Computed surface energy and mean nearest-neighbour distance: films that contain antimony

For 10 films that contain antimony, the surface energy and mean nearest-neighbour distance were calculated with PET-MAD-S 1.6. The calculations were run in UPET 0.3.1, and the results are collected in the table.

| crystal | crystal structure | film | surface energy (J/m²) | mean nearest-neighbour distance (Å) |
|---|---|---|---|---|
| In5Sb3P2(100) | Imm2 | 8.9 Å | 0.5 | 2.62 |
| Ga3SbAs2(100) | Imm2 | 6.2 Å | 0.6 | 2.48 |
| GaIn2SbP2(11-20) | P3m1 | 4.3 Å | 0.4 | 2.46 |
| AlGa4Sb5(100) | Imm2 | 4.3 Å | 0.5 | 2.61 |
| Li9BiSb2(001) | Immm | 6.9 Å | 0.6 | 2.73 |
| Al4GaSb5(100) | Imm2 | 6.5 Å | 0.7 | 2.65 |
| PdSb(10-10) | NiAs type | 7.0 Å | 0.7 | 2.69 |
| CaGa2Sb2(11-20) | R-3m | 6.5 Å | 0.8 | 2.67 |
| BiSb(001) | P2/c | 6.4 Å | 0.2 | 2.90 |
| AuSbTe2(11-20) | R3m | 6.2 Å | 0.4 | 2.79 |

In this table, mean nearest-neighbour distance and surface energy do not appear to be related in any clear way. The highest surface energy in the table is found for CaGa2Sb2(11-20) (0.8 J/m²), the lowest for BiSb(001) (0.2 J/m²).